### Densities computed for crystals that contain bromine

For 12 crystals that contain bromine we calculated the densities with r2SCAN+D3(BJ), using VASP, and the results are collected in the table below. The mean atomic mass needs no calculation, as it follows from the formula alone.

| crystal | structure | mean atomic mass (u) | density (g/cm³) |
|---|---|---|---|
| Na4BrCl3 | Pm-3m | 34.8 | 2.570 |
| Rb2SeBr3Cl3 | R-3m | 66.2 | 3.675 |
| HBr | rock salt | 40.5 | 4.741 |
| NbBr4 | C2/m | 82.5 | 4.748 |
| RbKSeBr3Cl3 | R3m | 61.1 | 3.458 |
| GePbBr6 | P312 | 94.9 | 4.527 |
| ZrBr3 | P6_3/mcm | 82.7 | 4.463 |
| Rb3KSe2Br6Cl6 | R3m | 63.6 | 3.567 |
| H6C6Br3N | P2_1/m | 20.7 | 2.512 |
| BrF3 | Cmc2_1 | 34.2 | 3.773 |
| HgBr | wurtzite | 140.2 | 7.450 |
| Ag2IBr | P6_3mc | 105.6 | 5.942 |

As a rule, though not in every case, the crystals with a higher mean atomic mass are also those with a higher density. A counterexample is Rb2SeBr3Cl3, whose mean atomic mass (66.2 u) is higher than that of HBr (40.5 u) but whose density (3.675 g/cm³) is lower than the value for HBr (4.741 g/cm³). Rb2SeBr3Cl3 has heavier atoms than HBr, yet it is less dense. The reason is the volume per atom, 29.9 Å³ for Rb2SeBr3Cl3 against 14.2 Å³ for HBr, because density is the mean atomic mass divided by that volume. A further case is RbKSeBr3Cl3 compared with BrF3: the mean atomic mass of RbKSeBr3Cl3 is higher (61.1 u against 34.2 u), and still its density of 3.458 g/cm³ is lower than the 3.773 g/cm³ found for BrF3. The volume per atom of RbKSeBr3Cl3 is 29.3 Å³, against 15.1 Å³ for BrF3. Because density is the mean atomic mass divided by this volume, the extra room makes RbKSeBr3Cl3 the less dense crystal even though its atoms are heavier. The mean density is 3.317 g/cm³ among the 4 crystals that contain chlorine and 4.769 g/cm³ among those that do not. Across the table, the density ranges from 2.512 g/cm³ for H6C6Br3N to 7.450 g/cm³ for HgBr.